## Table of mean nearest-neighbour distance and surface energy for films that contain beryllium

This entry collects mean nearest-neighbour distance and surface energy for 12 films that contain beryllium. The values come from PET-OMat-S calculations carried out in UPET.

| crystal | crystal structure | film | mean nearest-neighbour distance (Å) | surface energy (J/m²) |
|---|---|---|---|---|
| BeO(10-10) | wurtzite | 7.0 Å | 1.58 | 1.31 |
| CaBe2CS(11-20) | P3m1 | 3.4 Å | 1.90 | 0.55 |
| Be2B(111) | antifluorite | 13.2 Å | 1.95 | 1.47 |
| Be3CdSeS3(11-20) | R3m | 7.2 Å | 2.15 | 0.14 |
| BeSiP2(11-20) | R3m | 9.0 Å | 2.15 | 0.94 |
| Be2Fe(10-10) | P6_3/mmc | 7.2 Å | 2.16 | 2.92 |
| ZnBe6Ni(11-20) | R-3m | 3.7 Å | 2.18 | 1.54 |
| BeSe(110) | zinc blende | 14.6 Å | 2.21 | 0.49 |
| BeGeAsP(11-20) | R3m | 5.6 Å | 2.23 | 0.78 |
| Be2GaCo4Ge(11-20) | R-3m | 5.8 Å | 2.32 | 1.94 |
| Zn4BeSe5(100) | I-4m2 | 4.0 Å | 2.33 | 0.24 |
| Mg2BeCd2Te5(11-20) | R3m | 6.8 Å | 2.68 | 0.23 |

Mg2BeCd2Te5(11-20) has the largest mean nearest-neighbour distance in the table, at 2.68 Å, while BeO(10-10) has the smallest, at 1.58 Å. In this table there is no clear relation between the surface energy and the mean nearest-neighbour distance.